All the values in the table below come from calculations, not measurements: PBEsol in the unnamed plane-wave code was used to work out the maximum gap near the Fermi level and change in volume per atom of 12 ruthenium-doped crystals.

| crystal | crystal structure | defect | max. gap near the Fermi level (eV) | change in volume (%) |
|---|---|---|---|---|
| Hf2CoCuGe2 | R3m | Ru-doped, cell of 24 atoms | 0.611 | 2.13 |
| LaAlO3 | R-3c | Ru-doped, cell of 40 atoms | 2.057 | 1.84 |
| GaN | zinc blende | Ru-doped, cell of 32 atoms | 1.293 | 0.96 |
| LaNbO4 | I4_1/a | Ru-doped, cell of 48 atoms | 1.630 | 0.04 |
| Zr2AuIrSn2 | R3m | Ru-doped, cell of 24 atoms | 1.164 | -0.01 |
| MgTiTa2O8 | P2 | Ru-doped, cell of 24 atoms | 0.711 | -1.05 |
| InP | wurtzite | Ru-doped, cell of 48 atoms | 0.623 | -1.26 |
| V2O5 | Pmmn | Ru-doped, cell of 28 atoms | 0.821 | -1.45 |
| SnO2 | P4_2/mnm | Ru-doped, cell of 24 atoms | 0.289 | -1.59 |
| PbSe | rock salt | Ru-doped, cell of 54 atoms | 0.225 | -2.07 |
| Cu2ZnSnS4 | I-4 | Ru-doped, cell of 32 atoms | 0.298 | -2.42 |
| MgMn4O6 | P-1 | Ru-doped, cell of 33 atoms | 0.327 | -2.72 |

The maximum gap near the Fermi level and the change in volume per atom tend to rise together in this table, although not without exception. Compared with Ru-doped Hf2CoCuGe2, Ru-doped Zr2AuIrSn2 has the larger maximum gap near the Fermi level (1.164 eV against 0.611 eV), yet its change in volume per atom of -0.01 % is smaller than the 2.13 % of Ru-doped Hf2CoCuGe2. The same thing happens with Ru-doped MgMn4O6 and Ru-doped SnO2. Although Ru-doped MgMn4O6 has a larger maximum gap near the Fermi level than Ru-doped SnO2 (0.327 eV versus 0.289 eV), its change in volume per atom is smaller (-2.72 % versus -1.59 %). The largest change in volume per atom in this table is that of Ru-doped Hf2CoCuGe2, 2.13 %, while the smallest is that of Ru-doped MgMn4O6, -2.72 %. The maximum gap near the Fermi level of Ru-doped Hf2CoCuGe2 is 0.611 eV, very close to the 0.623 eV of Ru-doped InP. Their change in volume per atom, on the other hand, is quite different, at 2.13 % and -1.26 %.